**Density and volume per atom across crystals that contain sulfur**

We now look at 12 crystals that contain sulfur. Their density and volume per atom, as given below, come from LDA calculations carried out in CP2K 2026.2. The mean atomic mass is not a calculated result. It follows directly from the chemical formula.

| crystal | mean atomic mass (u) | density (g/cm³) | volume per atom (Å³) |
|---|---|---|---|
| Hg3SeS2 (P3m1) | 124.14 | 8.0 | 25.874 |
| Sn2Pb3Te3SeS (C2) | 135.29 | 7.8 | 28.954 |
| Cd4Se3S (Pm-3m) | 89.83 | 7.0 | 21.314 |
| In2TeS (Pmn2_1) | 97.32 | 6.0 | 26.808 |
| Ga2Ag2Se3S (C2) | 78.02 | 5.7 | 22.792 |
| Zn4Te3S (Cm) | 84.55 | 5.6 | 25.047 |
| Ge3Se2S (Immm) | 67.98 | 5.6 | 20.186 |
| Zn6Te3SeS2 (P-4m2) | 76.51 | 5.4 | 23.353 |
| Sn2TeS3 (R-3m) | 76.87 | 5.2 | 24.739 |
| ZnCd3S4 (P3m1) | 66.36 | 4.8 | 22.918 |
| Mg5Se2S3 (R3m) | 37.56 | 2.6 | 23.777 |
| SiS2 (P3_221) | 30.74 | 2.5 | 20.191 |

There is a general tendency for the mean atomic mass to be higher in crystals whose volume per atom is larger. Compare Mg5Se2S3 with Cd4Se3S. Although the volume per atom of Mg5Se2S3 (23.777 Å³) is larger than that of Cd4Se3S (21.314 Å³), the mean atomic mass of Mg5Se2S3 (37.56 u) is lower than that of Cd4Se3S (89.83 u). Zn6Te3SeS2 and Ga2Ag2Se3S form a further exception. The volume per atom of Zn6Te3SeS2 is larger (23.353 Å³ against 22.792 Å³ for Ga2Ag2Se3S), while the mean atomic mass of Zn6Te3SeS2 is lower, with 76.51 u against 78.02 u. The mean volume per atom is 25.780 Å³ among the 5 crystals that contain tellurium and 22.436 Å³ among the rest.